# Computed density and lattice parameter a for a set of crystals of space group Pm-3m that contain carbon

For 7 crystals of space group Pm-3m that contain carbon, the table gives the density and lattice parameter a as calculated with PET-MAD-S 1.6. The calculations were run in UPET. The mean atomic mass follows from the formula of each crystal, so it is known before any calculation is run.

| crystal | density (g/cm³) | a (Å) | mean atomic mass (u) |
|---|---|---|---|
| Hf3WC4 | 13.6 | 4.546 | 95.9 |
| Hf3TaC4 | 13.1 | 4.588 | 95.6 |
| TiTa3C4 | 12.2 | 4.432 | 79.8 |
| Zr3TaC4 | 8.3 | 4.646 | 62.8 |
| Ti3WC4 | 7.6 | 4.337 | 46.9 |
| Ti3TaC4 | 7.4 | 4.376 | 46.6 |
| Ti3AlC | 4.2 | 4.167 | 36.5 |

- Across most of the table, the crystals with a higher mean atomic mass are also the ones with a larger lattice parameter a.
- Zr3TaC4 and Hf3WC4 are one counterexample. The mean atomic mass of Hf3WC4 (95.9 u) is higher than that of Zr3TaC4 (62.8 u), but the lattice parameter a of Hf3WC4 (4.546 Å) is smaller than that of Zr3TaC4 (4.646 Å).
- Taken together, the 4 crystals in the table that contain titanium have a mean lattice parameter a of 4.328 Å. For the other crystals, the mean is 4.593 Å.
- The largest lattice parameter a in the table belongs to Zr3TaC4 (4.646 Å), and the smallest to Ti3AlC (4.167 Å).